### Table of volume per atom, density, c-axis phonon-limited hole mobility at 300 K and lattice parameter c for crystals of space group R3m

We calculated the volume per atom, density, c-axis phonon-limited hole mobility at 300 K and lattice parameter c of 11 crystals of space group R3m with r2SCAN+D3(BJ) in VASP 6.6.1. The results are collected in the table below. The mobility also draws on other calculations: HSE06 bands from VASP, and GGA electron–phonon couplings from Quantum ESPRESSO.

```
crystal,volume per atom (Å³),density (g/cm³),c-axis phonon-limited hole mobility at 300 K (cm²/(V s)),c (Å)
Al2SeS,23.21,2.95,99.09,24.191
AlSe,24.86,3.54,139.29,24.625
Al2TeSe,28.00,3.86,250.50,25.344
GaS,21.42,3.94,158.12,23.202
Ga2SeS,23.06,4.51,183.34,23.767
InS,26.38,4.62,181.05,24.399
InSe,29.53,5.45,296.82,25.292
In2TeSe,32.63,5.55,553.99,25.952
InTe,35.97,5.60,719.04,26.722
MoSeS,19.02,6.03,109.83,18.859
WTeS,21.38,8.89,88.98,19.831
```

In general, the volume per atom is larger where the c-axis phonon-limited hole mobility at 300 K is higher, although there are exceptions. Compare GaS and Al2SeS. GaS has the higher c-axis phonon-limited hole mobility at 300 K, 158.12 cm²/(V s) against 99.09 cm²/(V s). Its volume per atom, however, is smaller: 21.42 Å³ against 23.21 Å³. The highest c-axis phonon-limited hole mobility at 300 K in the table belongs to InTe (719.04 cm²/(V s)), and the lowest to WTeS (88.98 cm²/(V s)). Averaged over the 4 crystals that contain indium, the c-axis phonon-limited hole mobility at 300 K is 437.73 cm²/(V s). Averaged over the rest, it is 147.02 cm²/(V s).